The minimum optical phonon frequency, density and volume per atom of 13 crystals of three elements are listed in the table below. All values were calculated at the PBEsol level with the unnamed code.

| crystal | min. optical phonon at Γ (cm⁻¹) | density (g/cm³) | volume per atom (Å³) |
|---|---|---|---|
| Zn3GeO4 (P4/mmm) | −222.70 | 6.5 | 10.62 |
| SnPb3S4 (C2/m) | 49.05 | 7.2 | 25.15 |
| Zn2AsF (R3m) | −64.44 | 5.8 | 16.20 |
| Ge2SnN4 (Cc) | 92.61 | 6.1 | 12.44 |
| HfNb5N6 (P-6m2) | 78.58 | 9.5 | 10.58 |
| Pb6SeS5 (P-6m2) | 22.19 | 6.4 | 31.86 |
| ZrSi5Ge6 (C2) | 38.66 | 4.1 | 22.51 |
| NaBF4 (Cmcm) | 41.92 | 2.5 | 12.16 |
| MgVN2 (P3m1) | −243.20 | 4.2 | 10.21 |
| Ti2PtRh (P4/mmm) | 111.96 | 10.9 | 14.94 |
| In2CoCu (Heusler) | 107.07 | 9.5 | 15.32 |
| NiSnSb (half-Heusler) | 125.62 | 8.1 | 20.52 |
| W3Si4Ge2 (C2/m) | 145.84 | 10.8 | 13.87 |

The lowest minimum optical phonon frequency is obtained for MgVN2, with −243.20 cm⁻¹, and the highest for W3Si4Ge2, with 145.84 cm⁻¹. In most cases, the density is higher where the minimum optical phonon frequency is higher. A deviation is observed for NaBF4 compared with Zn3GeO4. Its minimum optical phonon frequency is higher (41.92 cm⁻¹ against −222.70 cm⁻¹), but its density (2.5 g/cm³) is lower than that of Zn3GeO4 (6.5 g/cm³). Negative entries in the phonon frequency table are to be read as imaginary frequencies. Where they occur, the structure is not stable in this form.